For 10 crystals of space group P3m1, I calculated the density, formation energy and volume per atom with PBE as implemented in CP2K. The results are collected in the following table. Unlike the other columns, the mean atomic mass was not calculated but obtained from the formula.

| crystal | density (g/cm³) | formation energy (eV/atom) | mean atomic mass (u) | volume per atom (Å³) |
|---|---|---|---|---|
| In4B2Sb3P3 | 5.104 | 0.11 | 78.3 | 25.5 |
| Al8P3N5 | 2.822 | -0.87 | 23.7 | 13.9 |
| InB2N3 | 5.491 | -0.04 | 29.7 | 9.0 |
| ZrSi2Ge3 | 4.162 | 0.19 | 60.9 | 24.3 |
| Si5Pb3 | 5.780 | 0.30 | 95.3 | 27.4 |
| SiSnPb | 6.009 | 0.35 | 118.0 | 32.6 |
| Al3AsPN | 3.086 | -0.55 | 33.5 | 18.0 |
| ZrWC | 11.035 | -0.39 | 95.7 | 14.4 |
| NbCrCN | 7.274 | -0.47 | 42.7 | 9.8 |
| Li18Ga5Si3 | 2.244 | -0.24 | 21.5 | 15.9 |

The density ranges from 2.244 g/cm³ for Li18Ga5Si3 to 11.035 g/cm³ for ZrWC. In general, the mean atomic mass is higher where the density is higher, though not in every case. The tendency does not hold for InB2N3 and ZrSi2Ge3. The density of InB2N3 is higher (5.491 g/cm³, against 4.162 g/cm³ for ZrSi2Ge3). Its mean atomic mass is lower (29.7 u, against 60.9 u). Even with heavier atoms, ZrSi2Ge3 is less dense than InB2N3. The reason is the volume per atom, which is 24.3 Å³ for ZrSi2Ge3 and 9.0 Å³ for InB2N3. Of the crystals in the table, 3 contain phosphorus. Their mean density is 3.671 g/cm³, while that of the others is 5.999 g/cm³.

As is usual for PBE, the volumes are likely slightly too large and the densities correspondingly slightly too low.